**Table of band gaps for crystals that contain sulfur**

For 7 crystals that contain sulfur, we calculated the band gaps with SG4, using VASP 6.6.1. The results are collected in the table. Before these calculations, the structures had been relaxed with another method, HSE06. The column with the mean atomic mass was not calculated in the simulations but taken from the formula of each crystal.

| crystal | mean atomic mass (u) | band gap (eV) |
|---|---|---|
| CdS (P3m1) | 72.2 | 1.045 |
| ZnS (P3m1) | 48.7 | 1.978 |
| Pb7Se2S5 (C2/m) | 126.3 | 0.282 |
| MgS (P6_3mc) | 28.2 | 3.293 |
| CdS (P6_3mc) | 72.2 | 1.042 |
| MgS (P3m1) | 28.2 | 3.292 |
| ZnS (P6_3mc) | 48.7 | 1.990 |

The band gap ranges from 0.282 eV for Pb7Se2S5 to 3.293 eV for MgS (P6_3mc). Crystals with a larger band gap tend to have a lower mean atomic mass.